### Films that contain iridium: calculated mean nearest-neighbour distance and surface energy

The table below lists the mean nearest-neighbour distance and surface energy of 9 films that contain iridium. All values were calculated with MACE-MPA-0 in MACE.

| crystal | crystal structure | film | mean nearest-neighbour distance (Å) | surface energy (J/m²) |
|---|---|---|---|---|
| TiIrO4(010) | P2_1/c | 7.3 Å | 1.8972 | 1.2 |
| CoIrSi2(001) | P2_1 | 9.3 Å | 2.3714 | 1.7 |
| PtIrSiGe(100) | Pmn2_1 | 5.4 Å | 2.4043 | 1.5 |
| PtIrGe2(100) | Pmn2_1 | 7.3 Å | 2.4613 | 1.3 |
| NbIrSi(100) | Pnma | 6.4 Å | 2.4728 | 2.9 |
| PdIr(110) | P4/mmm | 3.9 Å | 2.5623 | 1.9 |
| BaIrGe(100) | P4/nmm | 8.4 Å | 2.7032 | 0.6 |
| NiIrSn4(101) | P4/mmm | 3.6 Å | 2.7176 | 0.7 |
| Pd3Ir2(001) | Immm | 6.8 Å | 2.7250 | 1.7 |

Of the crystals in the table, Pd3Ir2(001) had the largest mean nearest-neighbour distance, at 2.7250 Å, and TiIrO4(010) the smallest, at 1.8972 Å. Ordering the crystals by mean nearest-neighbour distance did not bring their surface energy into any evident pattern. The crystals NiIrSn4(101) and Pd3Ir2(001) had nearly the same mean nearest-neighbour distance (2.7176 Å and 2.7250 Å) but clearly different values of surface energy (0.7 J/m² and 1.7 J/m²).